# Results for crystals of space group R-3c that contain oxygen: mean nearest-neighbour distance, formation energy, lattice parameter c and net spin moment per atom

For 13 crystals of space group R-3c that contain oxygen, the mean nearest-neighbour distance, formation energy, lattice parameter c and net spin moment per atom were calculated with PBEsol, using VASP. The values are collected below.

```
crystal    mean nearest-neighbour distance (Å)  formation energy (eV/atom)   c (Å)  net moment per atom (μB)
DyAlO3                                  1.9583                       -3.35  12.620                     1.000
NdGaO3                                  2.0376                       -2.71  13.070                     0.600
Sr3FeIrO6                               2.1577                       -2.10  11.041                     0.454
Sr3CoIrO6                               2.1472                       -2.00  11.004                     0.361
Sr3LiRuO6                               2.1263                       -2.32  11.052                     0.273
Ca3LiRuO6                               2.0682                       -2.37  10.678                     0.273
Ca3TiNiO6                               2.0610                       -2.68  10.501                     0.182
NaSr3IrO6                               2.1690                       -2.19  11.526                     0.181
Sr3LiIrO6                               2.1353                       -2.23  11.089                     0.181
Sr3NiIrO6                               2.1400                       -1.98  11.232                     0.113
Sr3ZnIrO6                               2.1528                       -2.13  11.268                     0.087
YNiO3                                   1.9717                       -2.28  12.261                     0.058
LaCrO3                                  2.0428                       -2.90  13.120                     0.000
```

The net spin moment per atom is largest for DyAlO3 (1.000 μB) and smallest for LaCrO3 (0.000 μB). Knowing the lattice parameter c of a crystal in this set says little about its net spin moment per atom. The lattice parameter c is almost equal for NdGaO3 (13.070 Å) and LaCrO3 (13.120 Å), but the net spin moment per atom is 0.600 μB for the first and 0.000 μB for the second.